## Crystals of two elements and their computed density, Young's modulus and elastic constant C33

Using UPET with PET-OMAD-S, the density, Young's modulus and elastic constant C33 were calculated for 13 crystals of two elements, and the table below presents them side by side.

```
crystal	density (g/cm³)	Young's modulus (GPa)	C33 (GPa)
Hg2Pd (P4/mmm)	13.03	71.1	149.6
Bi4Te3 (R-3m)	8.61	40.7	50.2
TaTe4 (P4/mcc)	7.96	54.2	84.2
Ga2O3 (R-3c)	6.40	242.3	323.7
Ba2Hg (I4/mmm)	6.19	29.5	21.3
Ge3N4 (P6_3/m)	5.25	207.5	396.2
Ge3N4 (P31c)	5.22	224.0	314.6
B6Sb (R-3m)	4.34	295.5	307.5
Ti5S4 (I4/m)	4.26	150.6	196.2
WS3 (P4/nmm)	4.08	31.5	10.2
NbAl5 (P6_322)	3.96	195.0	212.4
Al7In (P4/mmm)	3.63	64.2	102.8
Nb2S5 (I4/mmm)	2.44	48.6	50.7
```

If we order the crystals by elastic constant C33, we see that those with a higher elastic constant C33 mostly also have a higher Young's modulus, though not in every case. Compare Ge3N4 (P6_3/m) with B6Sb: Ge3N4 (P6_3/m) has the higher elastic constant C33, 396.2 GPa against 307.5 GPa, while its Young's modulus of 207.5 GPa is lower than the 295.5 GPa of B6Sb. The two ends of the table in Young's modulus are B6Sb, with 295.5 GPa, and Ba2Hg, with 29.5 GPa, the former having the highest Young's modulus and the latter the lowest Young's modulus.